**Calculated Poisson's ratio, longitudinal speed of sound and shear modulus of crystals of space group Pmm2 that contain silver**

The table lists the Poisson's ratio, longitudinal speed of sound and shear modulus of 20 crystals of space group Pmm2 that contain silver, calculated with PET-OMat-S in UPET.

| crystal | Poisson's ratio | longitudinal speed of sound (km/s) | shear modulus (GPa) |
|---|---|---|---|
| AgIrWMo | 0.3194 | 4.9 | 100 |
| Sc2TiNbAg4 | 0.3457 | 4.3 | 32 |
| FeAg3 | 0.3470 | 3.9 | 33 |
| Ag2AuRu | 0.3544 | 3.9 | 44 |
| Cu2AgPt | 0.3574 | 4.0 | 44 |
| NiCu2Ag | 0.3597 | 4.5 | 42 |
| Sc2ZrNbAg4 | 0.3620 | 4.2 | 28 |
| Cu5AgSn2 | 0.3629 | 3.9 | 29 |
| Sc2HfNbAg4 | 0.3682 | 3.9 | 28 |
| Cu4Ag3Rh | 0.3732 | 4.2 | 35 |
| Ni2Cu3AgSn2 | 0.3772 | 4.1 | 31 |
| CoAg2Au | 0.3797 | 3.6 | 29 |
| AgPtW2 | 0.3907 | 4.3 | 57 |
| AlCu4Ag3 | 0.3946 | 4.1 | 26 |
| ZnAg2Au | 0.3951 | 3.3 | 22 |
| Ag12Sn3Sb | 0.3962 | 3.2 | 16 |
| CuAgSnBi | 0.4024 | 2.9 | 13 |
| Ag5AuSn2 | 0.4135 | 3.1 | 14 |
| CuAg5Sn2 | 0.4223 | 3.1 | 12 |
| Zn3Ag3Ge2 | 0.4259 | 3.3 | 12 |

Zn3Ag3Ge2 has the highest Poisson's ratio, at 0.4259. AgIrWMo has the lowest, at 0.3194. The Poisson's ratio mostly runs against the shear modulus. A crystal whose shear modulus is higher usually has a lower Poisson's ratio. Compare AgPtW2 and Sc2TiNbAg4: the shear modulus of AgPtW2 is higher (57 GPa against 32 GPa), while its Poisson's ratio of 0.3907 is higher than the 0.3457 of Sc2TiNbAg4. The series Sc2TiNbAg4 0.3457, Sc2ZrNbAg4 0.3620, Sc2HfNbAg4 0.3682 shows the Poisson's ratio increasing with each heavier element of the group.